# Results for crystals that contain nitrogen: density, Poisson's ratio and volume per atom

Each row of the table is one of 12 crystals that contain nitrogen. The columns hold density, Poisson's ratio and volume per atom, and these were computed in UPET with PET-OMat-S.

```
crystal           density (g/cm³)  Poisson's ratio  volume per atom (Å³)
TaWCN (Pmm2)               14.980           0.2223                 10.83
Ta2VN3 (P-6m2)             12.298           0.2288                 10.24
Ga3AlN4 (P-43m)             5.288           0.2369                 11.47
Zr2HfTiN4 (Cm)              8.421           0.2633                 11.46
Hf5TiN6 (P2/m)             12.470           0.2647                 11.37
Al5AsP3N (Imm2)             2.808           0.2693                 18.73
Ge2SnN4 (Pm)                5.410           0.2773                 14.03
AlIn2N3 (Cm)                5.883           0.2837                 14.05
Nb4VC2N3 (Cm)               7.481           0.2862                 10.84
Zr3Hf2TiN4 (Cm)             8.751           0.3273                 13.94
AlGaSbN (Pmm2)              5.084           0.3330                 18.98
Ba6Na2PN (P-3m1)            3.093           0.3357                 49.12
```

Sorting the rows by volume per atom reveals a pattern. Crystals whose volume per atom is larger tend to have a Poisson's ratio that is higher, though not in every case. The tendency does not hold everywhere. Take Ga3AlN4 and Nb4VC2N3. The volume per atom of Ga3AlN4 is 11.47 Å³ and that of Nb4VC2N3 is 10.84 Å³, so Ga3AlN4 has the larger volume per atom. Even so, the Poisson's ratio of Ga3AlN4 is lower than that of Nb4VC2N3, 0.2369 compared with 0.2862. The same kind of exception appears for Al5AsP3N and Zr3Hf2TiN4. Although Al5AsP3N has the larger volume per atom of the two (18.73 Å³ against 13.94 Å³), its Poisson's ratio of 0.2693 is lower than that of Zr3Hf2TiN4, which is 0.3273. A useful pair is TaWCN and Nb4VC2N3. Their volume per atom is almost equal (10.83 Å³ and 10.84 Å³), but the Poisson's ratio is 0.2223 for TaWCN and 0.2862 for Nb4VC2N3.